Computed minimum optical phonon frequency, elastic constant C13, entropy at 298 K and density across crystals of two elements

Listed below are the minimum optical phonon frequency, elastic constant C13, entropy at 298 K and density of 13 crystals of two elements. The numbers come from calculations with PBEsol as the method and Quantum ESPRESSO 7.5 as the code.

```
crystal	structure	min. optical phonon at Γ (cm⁻¹)	C13 (GPa)	entropy at 298 K (J/(K·mol of atoms))	density (g/cm³)
Sr2N	R-3m	101.05	4.74	34	3.7
BaSe3	P-42_1m	58.76	21.99	43	5.7
Al2Se3	R-3c	108.54	46.32	30	4.7
Si7Sn	P-4m2	73.24	57.35	23	3.0
Si3Ge	P-4m2	114.77	57.39	23	3.2
Al5Mo	P6_322	148.90	60.36	23	4.2
HfPd2	I4/mmm	137.09	136.74	40	13.2
CdPt	WC type	83.87	138.92	43	15.3
TaP	I4_1md	143.84	144.16	24	11.4
CuIr	WC type	107.76	159.97	36	16.3
VRh	P4/mmm	178.35	191.27	32	9.7
WMo	P4/nmm	138.07	194.94	31	15.0
IrRu	P4/mmm	158.28	243.67	32	17.8
```

- In the minimum optical phonon frequency column, the top value is found for VRh and the bottom value for BaSe3, 178.35 cm⁻¹ and 58.76 cm⁻¹ respectively.
- In most pairs of crystals, the one with the higher minimum optical phonon frequency also has the higher elastic constant C13.
- Compare Al5Mo with CuIr: although Al5Mo has the higher minimum optical phonon frequency, 148.90 cm⁻¹ as opposed to 107.76 cm⁻¹, its elastic constant C13 (60.36 GPa) is lower than that of CuIr (159.97 GPa).
- A further exception is Al2Se3: its minimum optical phonon frequency of 108.54 cm⁻¹ is higher than that of CdPt (83.87 cm⁻¹), yet its elastic constant C13 of 46.32 GPa is lower than that of CdPt, which is 138.92 GPa.
- Although Al2Se3 (108.54 cm⁻¹) and CuIr (107.76 cm⁻¹) hardly differ in minimum optical phonon frequency, the elastic constant C13 is 46.32 GPa for the first and 159.97 GPa for the second.